**Calculated distance to the site's neighbours and change in volume per atom for point defects in crystals that contain phosphorus**

Below are the distance to the site's neighbours and change in volume per atom for 9 point defects in crystals that contain phosphorus. All values are my own calculations, done with PBE in SIESTA 5.4.2.

```
crystal,crystal structure,defect,mean distance to neighbours (Å),change in volume (%)
KMnP,P4/nmm,"12.5% Rb, −1.5% biaxial strain in the (001) plane",3.35,0.80
MgCuPI,Pmm2,25% Te,2.74,4.16
Ga5Bi3P2,Imm2,10% Si,2.73,0.59
Mg2PBr,Cm,"11.1% Se, −3% biaxial strain in the (11-20) plane",2.62,0.79
LiCu2P2,I4/mmm,25% S,2.42,2.90
AlP,wurtzite,25% S,2.40,0.03
BeGeAsP,R3m,14.3% S,2.25,-0.59
Ga3PN2,P6_3mc,25% C,2.02,0.44
Pt3PO4F3,R3,25% N,1.81,-1.74
```

On the whole, the change in volume per atom is larger where the distance to the site's neighbours is larger. An exception is Ga5Bi3P2 with 10% Si: its distance to the site's neighbours is larger than that of LiCu2P2 with 25% S (2.73 Å against 2.42 Å), yet its change in volume per atom is smaller (0.59 % against 2.90 %).

Similar distance to the site's neighbours does not mean similar change in volume per atom here: LiCu2P2 with 25% S (2.42 Å, 2.90 %) and AlP with 25% S (2.40 Å, 0.03 %). MgCuPI with 25% Te has the largest change in volume per atom in the table, 4.16 %, and Pt3PO4F3 with 25% N has the smallest change in volume per atom, −1.74 %.